# Calculated density, formation energy and mean nearest-neighbour distance of crystals that contain copper

Calculated values (PBE, SIESTA 5.4.2) of the density, formation energy and mean nearest-neighbour distance for 7 crystals that contain copper follow.

```
crystal    structure  density (g/cm³)  formation energy (eV/atom)  mean nearest-neighbour distance (Å)
CuAuSn2           R3             9.44                     -0.0182                                 2.69
Cu6SeS5         P3m1             4.75                     -0.1278                                 2.26
Cu5Pd4Sn3       P3m1             9.76                     -0.2297                                 2.70
GaCuSe2        I-42d             5.18                     -0.4409                                 2.47
In2CuAg5        Pmm2             9.51                     -0.0011                                 2.89
CuAuSn8         C222             7.80                      0.0004                                 2.84
CuPtAsI         P3m1             8.84                      0.0080                                 2.60
```

Crystals with a higher density mostly have a larger mean nearest-neighbour distance as well. CuAuSn2 and CuAuSn8 do not fit. The density is higher for CuAuSn2 (9.44 g/cm³ against 7.80 g/cm³), while the mean nearest-neighbour distance of CuAuSn2 is smaller (2.69 Å against 2.84 Å). Mean density: 9.00 g/cm³ for the 3 crystals that contain tin, 7.07 g/cm³ for the rest.